### Data on Young's modulus, transverse speed of sound and Poisson's ratio for crystals that contain cobalt

This table contains calculated Young's modulus, transverse speed of sound and Poisson's ratio for 8 crystals that contain cobalt. Method: MACE-MPA-0. Program: MACE.

```
crystal,structure,Young's modulus (GPa),transverse speed of sound (km/s),Poisson's ratio
AlCo2Cu,C2/c,156.76,2.8,0.3337
TiFe2Co2Ni7,P-4m2,259.44,3.5,0.2849
CoNi2Pt,C2/m,257.89,2.8,0.3019
CoNiRu2,Pmmm,339.54,3.5,0.2857
Co5Ru3,P3m1,296.61,3.4,0.2712
Al4CoPtRh2,Cmmm,201.89,2.9,0.3279
TaNbCo6,Fm-3m,292.18,3.2,0.2955
Mn2FeCo3Ni6,Pmm2,246.56,3.4,0.2750
```

The highest Young's modulus in the table belongs to CoNiRu2 (339.54 GPa), the lowest Young's modulus to AlCo2Cu (156.76 GPa). Crystals with a higher transverse speed of sound tend to have a higher Young's modulus. Against the trend, TiFe2Co2Ni7, although its transverse speed of sound (3.5 km/s) is higher than that of Co5Ru3 (3.4 km/s), has a Young's modulus of 259.44 GPa, which is lower than the 296.61 GPa of Co5Ru3. Whether each of these crystals can be synthesized is not established by these calculations, and some are known only as hypothetical structures.